# Indium-doped crystals: maximum atomic spin moment and maximum gap near the Fermi level

This screening covers 17 indium-doped crystals. For each crystal, the maximum atomic spin moment and maximum gap near the Fermi level were computed at the HSE06 level using the unnamed plane-wave code. Before these calculations, all structures had been relaxed with r2SCAN.

```
crystal    crystal structure                      defect  max. spin moment of an atom (μB)  max. gap near the Fermi level (eV)
BaTiO3                  Amm2  In-doped, cell of 40 atoms                               0.1                                 3.7
ZrSiO4                I4_1/a  In-doped, cell of 60 atoms                               0.1                                 5.6
ZnSiO3                   R-3  In-doped, cell of 40 atoms                               0.1                                 4.8
GeS2                    Fdd2  In-doped, cell of 36 atoms                               0.1                                 3.2
SrZrO3                  Pnma  In-doped, cell of 40 atoms                               0.1                                 4.9
ZnGeO3                  Pnma  In-doped, cell of 40 atoms                               0.2                                 3.3
ZrTiPb2O6               P4mm  In-doped, cell of 30 atoms                               0.2                                 1.4
Zn4SeS3                P-43m  In-doped, cell of 32 atoms                               0.2                                 1.8
Mg2SiO4               spinel  In-doped, cell of 56 atoms                               0.2                                 4.5
MgCN2                   R-3m  In-doped, cell of 64 atoms                               0.3                                 2.8
CaSO4                   Cmcm  In-doped, cell of 48 atoms                               0.3                                 3.6
SrSiO3                  C2/c  In-doped, cell of 30 atoms                               0.3                                 4.6
CaGe2O5                 Pbam  In-doped, cell of 32 atoms                               0.3                                 3.5
CaTiGeO5                C2/c  In-doped, cell of 32 atoms                               0.3                                 3.8
MgMoO4                  C2/m  In-doped, cell of 24 atoms                               0.4                                 3.8
Sr2Ti3O8                C2/m  In-doped, cell of 26 atoms                               0.5                                 2.3
TiZnO3                   R-3  In-doped, cell of 40 atoms                               0.6                                 3.8
```

No clear trend links the maximum atomic spin moment to the maximum gap near the Fermi level here.